## Crystals of space group P4/mmm: mean nearest-neighbour distance and density

Values of mean nearest-neighbour distance and density were computed with PBEsol in Quantum ESPRESSO for 11 crystals of space group P4/mmm. They are listed below. The mean atomic mass given in the table is obtained from the formula, not from the calculations.

```
crystal,mean atomic mass (u),mean nearest-neighbour distance (Å),density (g/cm³)
YBiCl6,64,2.62,2.85
Ca2ScNbO6,31,2.10,4.10
Sr2SeO,68,2.89,4.63
BiHF2,62,2.20,4.70
Cs2CdPbBr6,106,3.00,4.79
BaSrO2,64,2.67,5.60
Ca2ZrTaO6,45,2.17,5.65
Mg2HfSnO6,44,2.16,5.68
Sn2TeSe,111,3.06,6.45
SrPdO2,57,2.18,6.77
Zr2Fe4SnC,67,2.52,8.65
```

The largest mean nearest-neighbour distance in the table is that of Sn2TeSe, 3.06 Å, and the smallest is that of Ca2ScNbO6, 2.10 Å. There is a tendency for the mean atomic mass to be higher in crystals whose mean nearest-neighbour distance is larger. This does not hold for BaSrO2 and Zr2Fe4SnC: BaSrO2 has the larger mean nearest-neighbour distance of the two, 2.67 Å compared with 2.52 Å, while its mean atomic mass of 64 u is lower than the 67 u of Zr2Fe4SnC.